### Results for arsenic-doped crystals: substitution energy, maximum gap near the Fermi level, distance to the site's neighbours and change in volume per atom

Each row gives substitution energy, maximum gap near the Fermi level, distance to the site's neighbours and change in volume per atom for one of 8 arsenic-doped crystals. The values come from r2SCAN calculations in the unnamed code.

```
crystal,crystal structure,defect,substitution energy (eV),max. gap near the Fermi level (eV),mean distance to neighbours (Å),change in volume (%)
TaNO,P2_1/c,"As-doped, cell of 24 atoms",9.159,1.447,2.3337,3.83
SiC,P6_3mc,"As-doped, cell of 72 atoms",4.611,2.348,2.2056,2.14
PbTiO3,P4mm,"As-doped, cell of 40 atoms",7.418,0.905,1.9230,1.10
MgGeP2,I-42d,"As-doped, cell of 32 atoms",0.108,1.708,2.5044,0.68
Ga2Se2S,Imm2,"As-doped, cell of 45 atoms",1.830,1.855,2.4130,-0.28
MgHgTe2,I-42d,"As-doped, cell of 40 atoms",1.562,1.216,2.5711,-1.13
InCdSbTe,R3m,"As-doped, cell of 28 atoms",-0.187,0.416,2.6623,-1.54
Sb4Te4SeS,P1,"As-doped, cell of 30 atoms",0.571,0.492,2.7485,-2.65
```

For As-doped TaNO the substitution energy is 9.159 eV, the highest value here. For As-doped InCdSbTe it is -0.187 eV, the lowest value. Where the substitution energy is higher, the distance to the site's neighbours is mostly smaller. The tendency does not hold for As-doped TaNO and As-doped SiC. Here As-doped TaNO has the higher substitution energy, 9.159 eV against 4.611 eV, but a larger distance to the site's neighbours, 2.3337 Å against 2.2056 Å. The mean substitution energy is 0.649 eV for crystals that contain tellurium, of which there are 3. For the rest it is 4.625 eV.